## Calculated band gaps of crystals of space group P4_2/mnm

For this exercise I calculated the band gaps of 9 crystals of space group P4_2/mnm with PBE+U, running GPAW 26.7.0, and collected the results in the table below. For the structures themselves I relied on a prior relaxation with PBEsol. The mean atomic mass in the table is not a result of the calculations. It follows from the formula alone.

```
crystal  mean atomic mass (u)  band gap (eV)
Ta2ZnO6                 58.14            2.9
CaTa2O6                 55.33            2.7
CoSb2O6                 44.27            0.2
NbO2                    41.63            0.0
Nb2CoO6                 37.86            1.9
VO2                     27.65            0.0
TiO2                    26.62            1.9
CoP2O6                  24.10            1.7
Li2MnF6                 20.31            3.1
```

Among these crystals, knowing the band gap tells me little about the mean atomic mass.